The table below lists the band gaps of 10 crystals that contain sulfur, which I calculated with optB88-vdW in CP2K. All structures used here had already been relaxed with PBE+D3(BJ). I derived the mean atomic mass from each formula. It is not an output of the calculations. Whether all of these crystals can actually be made is not something these calculations show. Some of them exist only on paper.

| crystal | band gap (eV) | mean atomic mass (u) |
|---|---|---|
| WTeS (Cm) | 0.88 | 114.5 |
| Sn5Se3S7 (Cm) | 0.86 | 70.3 |
| WSeS (P-6m2) | 0.82 | 98.3 |
| Sn4Se3S5 (Cm) | 0.70 | 72.7 |
| WSeS (P3m1) | 0.42 | 98.3 |
| PtSnSe2S2 (P3m1) | 0.22 | 89.3 |
| Zr2SeS3 (R3m) | 0.00 | 59.6 |
| Nb3MoSe4S4 (Pm) | 0.00 | 68.2 |
| Nb3WSeS7 (P3m1) | 0.00 | 63.8 |
| Nb2TeS3 (Imm2) | 0.00 | 68.3 |

Taking only the 3 crystals that contain niobium, I get a mean band gap of 0.00 eV, compared with 0.56 eV for all other entries. Mean atomic mass and band gap broadly move together. Most crystals with a higher mean atomic mass also have a larger band gap. An example against the trend: WSeS (P3m1) has a higher mean atomic mass than Sn5Se3S7, 98.3 u compared with 70.3 u, and still a smaller band gap, 0.42 eV compared with 0.86 eV.